Listed below are 10 crystals of three elements together with their formation energy, longitudinal speed of sound and Young's modulus. These values were obtained from calculations with PET-OMAD-S performed in UPET.

| crystal | structure | formation energy (eV/atom) | longitudinal speed of sound (km/s) | Young's modulus (GPa) |
|---|---|---|---|---|
| In3Sb2As | I-4m2 | -0.10 | 3.62 | 56 |
| Al5In2P7 | R3m | -0.44 | 6.31 | 95 |
| TaNbSi2 | Amm2 | -0.40 | 5.32 | 151 |
| Cd3HgS4 | P-43m | -0.52 | 3.83 | 45 |
| In2AsP | F-43m | -0.19 | 4.30 | 73 |
| Ba2AsCl | R-3m | -1.70 | 3.24 | 39 |
| K8TeSe3 | Pm-3m | -1.06 | 3.34 | 21 |
| Si7Ge8Sn | P-4m2 | 0.03 | 5.46 | 103 |
| Ca2AgGe | Amm2 | -0.45 | 3.80 | 47 |
| SiGe6Sn5 | P31m | 0.04 | 4.02 | 67 |

In most cases, a higher longitudinal speed of sound was accompanied by a higher Young's modulus. An exception to this tendency was Al5In2P7: its longitudinal speed of sound was higher than that of TaNbSi2 (6.31 km/s against 5.32 km/s), yet its Young's modulus was lower (95 GPa against 151 GPa). Of the crystals in the table, Al5In2P7 had the highest longitudinal speed of sound, at 6.31 km/s, and Ba2AsCl the lowest, at 3.24 km/s.